**Table of elastic constant C12 and density for crystals that contain selenium**

Calculated values of elastic constant C12 and density are given below for 9 crystals that contain selenium. All calculations were performed with PBEsol in VASP 6.6.1.

<table>
<tr><th>crystal</th><th>structure</th><th>C12 (GPa)</th><th>density (g/cm³)</th></tr>
<tr><td>Mg2Zn3SeS4</td><td>I-4m2</td><td>32</td><td>3.6</td></tr>
<tr><td>Zn3BeSeS3</td><td>R3m</td><td>54</td><td>4.2</td></tr>
<tr><td>Mg2SiSe4</td><td>spinel</td><td>49</td><td>4.2</td></tr>
<tr><td>Be5CdSe6</td><td>P3m1</td><td>43</td><td>4.7</td></tr>
<tr><td>NaCuSe</td><td>P4/nmm</td><td>17</td><td>5.0</td></tr>
<tr><td>Ge2SnTe2Se</td><td>P3m1</td><td>22</td><td>6.3</td></tr>
<tr><td>NiSe</td><td>NiAs type</td><td>130</td><td>7.8</td></tr>
<tr><td>CdPbSe2</td><td>R-3m</td><td>46</td><td>7.9</td></tr>
<tr><td>CdPb3Te2Se2</td><td>R3m</td><td>38</td><td>8.2</td></tr>
</table>

No consistent tendency links the density to the elastic constant C12 among the listed crystals.